# Point defects in crystals that contain cadmium: outward shift of the neighbours, maximum shift of a host atom and defect formation energy

For 8 point defects in crystals that contain cadmium I calculated the outward shift of the neighbours, maximum shift of a host atom and defect formation energy with MACE-MPA-0+D3(BJ), using MACE, and collected the results in the table below.

```
crystal,crystal structure,defect,mean outward shift of neighbours (Å),max. shift of a host atom (Å),defect formation energy (eV)
MgCdF4,P4/mmm,"Mg-on-Cd antisite, cell of 24 atoms",-0.1,0.125,-3.59
CdAg2GeTe4,I-4,"Ag vacancy (site 1 of 2), cell of 31 atoms",-0.3,0.354,0.20
MgZnCd2O4,R3m,"Cd-on-Zn antisite, cell of 32 atoms",0.2,0.228,0.80
Cd4TeSe2S,Pm,"Cd vacancy (site 3 of 4), cell of 31 atoms",-0.2,0.513,1.86
MnCd4S5,R3m,"Cd vacancy (site 1 of 4), cell of 29 atoms",-0.2,0.281,2.52
MgZnCd2S4,P3m1,"S vacancy (next to 3 Cd and 1 Zn), cell of 31 atoms",-0.2,0.542,2.83
CdCl2,R-3m,"Cd vacancy, cell of 47 atoms",0.2,0.203,3.46
MgZn2CdO4,R3m,"Cd-on-Mg antisite, cell of 32 atoms",0.2,0.221,3.48
```

There is a general tendency for the maximum shift of a host atom to be smaller when the outward shift of the neighbours is larger, but it is a tendency, not a strict rule. For the Cd-on-Zn antisite in MgZnCd2O4 and the Mg-on-Cd antisite in MgCdF4, the outward shift of the neighbours is 0.2 Å and -0.1 Å, and the maximum shift of a host atom is 0.228 Å and 0.125 Å. Here the crystal with the larger outward shift of the neighbours has the larger maximum shift of a host atom, against the tendency. We see the same kind of exception with the S vacancy in MgZnCd2S4 and the Ag vacancy in CdAg2GeTe4. Although the outward shift of the neighbours of the S vacancy in MgZnCd2S4 is larger (-0.2 Å against -0.3 Å), its maximum shift of a host atom is larger: 0.542 Å for the S vacancy in MgZnCd2S4 versus 0.354 Å for the Ag vacancy in CdAg2GeTe4. Of all the entries, the Mg-on-Cd antisite in MgCdF4 has the smallest maximum shift of a host atom (0.125 Å), while the S vacancy in MgZnCd2S4 has the largest (0.542 Å).

Note on conventions: neutral defects only, and energies relative to the pure elements as the source or sink of atoms.